### Calculated minimum direct gaps of crystals of space group R3c

Below are 10 crystals of space group R3c with their minimum direct gaps, as calculated using FLEUR MaX-R8.1 with PBEsol. All geometries come from an earlier relaxation with PBE. No calculation is behind the mean atomic mass. It is fixed by the formula.

| crystal | minimum direct gap (eV) | mean atomic mass (u) |
|---|---|---|
| LiTaO3 | 3.70 | 47 |
| MgPbO3 | 0.90 | 56 |
| ScInO3 | 2.63 | 42 |
| MgTiO3 | 3.57 | 24 |
| LiNbS3 | 0.97 | 39 |
| AlGaO3 | 3.65 | 29 |
| LiTaS3 | 0.88 | 57 |
| MgSiO3 | 5.10 | 20 |
| TaAgS3 | 1.01 | 77 |
| AlInO3 | 2.21 | 38 |

At the top of the minimum direct gap range sits MgSiO3 with 5.10 eV. At the bottom is LiTaS3 with 0.88 eV. Minimum direct gap and mean atomic mass tend to move in opposite directions here, with some exceptions. Compare LiTaO3 with AlInO3. The minimum direct gap of LiTaO3 is larger (3.70 eV against 2.21 eV), yet its mean atomic mass (47 u) is higher than that of AlInO3 (38 u). Of the crystals in the table, 3 contain sulfur. Their mean minimum direct gap is 0.95 eV, compared with 3.11 eV for the remainder.